**Calculated ionisation energy, band gap and electron affinity of films that contain hafnium**

The table below lists the calculated ionisation energy, band gap and electron affinity of 6 films that contain hafnium. All values were obtained with TPSS in VASP 6.6.1. These calculations start from structures that had previously been relaxed with PBEsol.

| crystal | crystal structure | film | ionisation energy (eV) | band gap (eV) | electron affinity (eV) |
|---|---|---|---|---|---|
| ZrHfO4(110) | I4_1/a | 7.1 Å | 5.779 | 3.7 | 2.087 |
| HfO2(101) | – | 9 Å, O at the surface | 6.732 | 4.4 | 2.348 |
| Y2HfGeO7(010) | Cm | 9.3 Å | 5.744 | 4.0 | 1.767 |
| HfTiO4(100) | Pmn2_1 | 3.9 Å | 7.606 | 4.4 | 3.162 |
| HfTiTeO3(001) | – | 7 Å, Te at the surface | 5.146 | 0.6 | 4.589 |
| Hf3Se2O4(101) | – | 9 Å, Se at the surface | 5.883 | 1.4 | 4.479 |

When the crystals are compared pairwise, the one with the larger band gap mostly has the higher ionisation energy too. An exception is found in Y2HfGeO7(010) and Hf3Se2O4(101). The band gap is 4.0 eV for Y2HfGeO7(010) and 1.4 eV for Hf3Se2O4(101), so Y2HfGeO7(010) has the larger band gap, while its ionisation energy, 5.744 eV, is lower than that of Hf3Se2O4(101), 5.883 eV. The ionisation energy ranges from 5.146 eV for HfTiTeO3(001) to 7.606 eV for HfTiO4(100).